Worked example: maximum zone-centre phonon frequency without LO shift, minimum optical phonon frequency and density of crystals of space group R3m that contain arsenic

The table below lists the maximum zone-centre phonon frequency without LO shift, minimum optical phonon frequency and density of 7 crystals of space group R3m that contain arsenic, all calculated with r2SCAN in the unnamed plane-wave code.

| crystal | max. phonon at Γ, no LO shift (cm⁻¹) | min. optical phonon at Γ (cm⁻¹) | density (g/cm³) |
|---|---|---|---|
| AlBAs2 | 636.7 | 96 | 4.258 |
| B5SbAsP3 | 793.9 | 98 | 4.285 |
| Ga5AsP3N | 593.0 | 54 | 4.658 |
| Cd2AsCl | 210.7 | 29 | 4.703 |
| Ga8As4P3N | 432.6 | 65 | 4.954 |
| Ga5Sb4As | 251.3 | 36 | 5.473 |
| Tl3AsSe3 | 242.7 | 19 | 7.279 |

Crystals with a higher minimum optical phonon frequency tend, on the whole, to have a lower density. Compare B5SbAsP3 with AlBAs2. The minimum optical phonon frequency of B5SbAsP3 is higher (98 cm⁻¹ against 96 cm⁻¹), while its density is higher (4.285 g/cm³ against 4.258 g/cm³). At one end of the range of densities stands Tl3AsSe3, with 7.279 g/cm³. At the other end is AlBAs2, with 4.258 g/cm³.